## Formation energy, entropy at 298 K and elastic constant C12 of crystals of two elements

Below are formation energy, entropy at 298 K and elastic constant C12 for 10 crystals of two elements. These are calculated values, obtained with PBE in VASP 6.6.1.

| crystal | formation energy (eV/atom) | entropy at 298 K (J/(K·mol of atoms)) | C12 (GPa) |
|---|---|---|---|
| NaF (rock salt) | -2.7233 | 26.6 | 22.0 |
| BaB6 (Pm-3m) | -0.4087 | 11.6 | 26.3 |
| SiGe (zinc blende) | 0.0245 | 25.9 | 45.6 |
| InP (zinc blende) | -0.2342 | 32.8 | 45.7 |
| CdS (zinc blende) | -0.6338 | 37.1 | 47.4 |
| ZrAl3 (Cu3Au type) | -0.4679 | 25.8 | 65.8 |
| TiC (rock salt) | -0.8901 | 12.7 | 119.1 |
| SiC (zinc blende) | -0.2716 | 8.6 | 126.8 |
| Si3C5 (P-43m) | 0.1500 | 7.4 | 129.9 |
| BN (zinc blende) | -1.2103 | 3.4 | 170.2 |

CdS and BN mark the two ends of the entropy at 298 K range. The value is 37.1 J/(K·mol of atoms) for CdS and 3.4 J/(K·mol of atoms) for BN. Crystals with a higher elastic constant C12 mostly have a lower entropy at 298 K.

Compare CdS with BaB6. The elastic constant C12 is 47.4 GPa for CdS and 26.3 GPa for BaB6. The entropy at 298 K is 37.1 J/(K·mol of atoms) for CdS and 11.6 J/(K·mol of atoms) for BaB6, so CdS has the higher entropy at 298 K despite its higher elastic constant C12. The 3 crystals that contain carbon have a mean entropy at 298 K of 9.6 J/(K·mol of atoms). The others have a mean of 23.3 J/(K·mol of atoms).